# Calculated values of mean nearest-neighbour distances for crystals of space group P31m that contain nitrogen

Calculations with PET-OMat-S, carried out in UPET, gave the mean nearest-neighbour distances of 9 crystals of space group P31m that contain nitrogen shown in the table. Unlike the other columns, the mean atomic mass was derived from the chemical formula rather than from the calculations.

```
crystal     mean atomic mass (u)  mean nearest-neighbour distance (Å)
Ga6As3P2N                   59.9                               2.2452
In6AsN5                     69.5                               2.2246
TaVCN                       64.5                               2.1455
GaIn5N6                     60.7                               2.0931
Sc2AlIn3N6                  45.4                               2.0384
Sc3AlIn2N6                  39.6                               2.0376
Ga6AsN5                     46.9                               2.0174
Al6AsN5                     25.6                               1.9517
Ta2NbCr3N6                  57.9                               1.9461
```

On the whole, the mean nearest-neighbour distance and the mean atomic mass rose together: crystals whose mean nearest-neighbour distance was larger mostly also had a higher mean atomic mass. The trend was broken by Sc3AlIn2N6 and Ta2NbCr3N6: although the mean nearest-neighbour distance was larger for Sc3AlIn2N6 (2.0376 Å) than for Ta2NbCr3N6 (1.9461 Å), the mean atomic mass of Sc3AlIn2N6 was lower, at 39.6 u against 57.9 u. Replacing one element by the next one down its group increased the mean nearest-neighbour distance at every step: Al6AsN5 1.9517 Å, Ga6AsN5 2.0174 Å, In6AsN5 2.2246 Å.